Calculated effective electron mass, band gap and formation energy are given here for 8 crystals that contain lead. The method is PBEsol, and the program is VASP. The mean atomic mass is taken from the formula, not from the calculations.

```
crystal	structure	electron mass (mₑ)	mean atomic mass (u)	band gap (eV)	formation energy (eV/atom)
Pb5Te2Se2S	R3m	0.1	148	0.36	-0.466
ZnHgPbSe3	P3m1	0.1	118	0.59	-0.325
BaSr2Sn4PbO12	P4/mmm	0.2	59	1.18	-2.096
Hg3Pb2Se5	I-4m2	0.3	141	0.37	-0.213
ZrHfPb2O6	Imm2	0.3	78	2.59	-2.613
Ti2Pb3O7	I4/mmm	0.7	69	1.42	-2.162
Ba2CaTi4PbO12	Fmm2	0.7	45	2.22	-3.034
ZrAl2PbO6	Imm2	1.1	45	2.30	-2.714
```

The band gap ranges from 0.36 eV for Pb5Te2Se2S to 2.59 eV for ZrHfPb2O6. The band gap and the formation energy tend to move in opposite directions in this table. The tendency fails for ZrHfPb2O6 and Ba2CaTi4PbO12. The band gap is 2.59 eV for ZrHfPb2O6 and 2.22 eV for Ba2CaTi4PbO12. The formation energy is -2.613 eV/atom for ZrHfPb2O6 and -3.034 eV/atom for Ba2CaTi4PbO12, so that of ZrHfPb2O6 is higher. In the table, 3 crystals contain selenium. Their mean band gap is 0.44 eV, against 1.94 eV for the rest.